The following 8 crystals that contain iridium were calculated with PBEsol. The program was GPAW. The table shows their densities of states near the Fermi level. The crystal structures had been relaxed beforehand with r2SCAN. Unlike the other columns, the mean atomic mass requires no calculation. The formula determines it.

```
crystal,DOS within 0.2 eV of the Fermi level (states/eV per atom),mean atomic mass (u)
HfTi2IrSi4 (Pm),0.498,72.35
IrO2 (rutile),0.485,74.74
Cu7Ir (P-6m2),0.429,79.63
Hf2TiIrSi4 (Pm),0.445,88.68
GaIr (Pnma),0.499,130.97
CuIrWMo (Pmm2),0.678,133.89
NbIr (P4/mmm),0.807,142.56
TaPtIrW (Pmm2),0.674,188.02
```

The density of states near the Fermi level spans a range from 0.429 states/eV per atom for Cu7Ir to 0.807 states/eV per atom for NbIr. On the whole, the mean atomic mass is higher where the density of states near the Fermi level is higher. This is a tendency, not a law. Not every pair follows this. HfTi2IrSi4 has a density of states near the Fermi level of 0.498 states/eV per atom, and Cu7Ir one of 0.429 states/eV per atom. The mean atomic mass of HfTi2IrSi4 is lower, however, at 72.35 u compared with 79.63 u. In density of states near the Fermi level, HfTi2IrSi4 and GaIr are nearly alike, at 0.498 states/eV per atom and 0.499 states/eV per atom. In mean atomic mass they differ clearly, at 72.35 u and 130.97 u.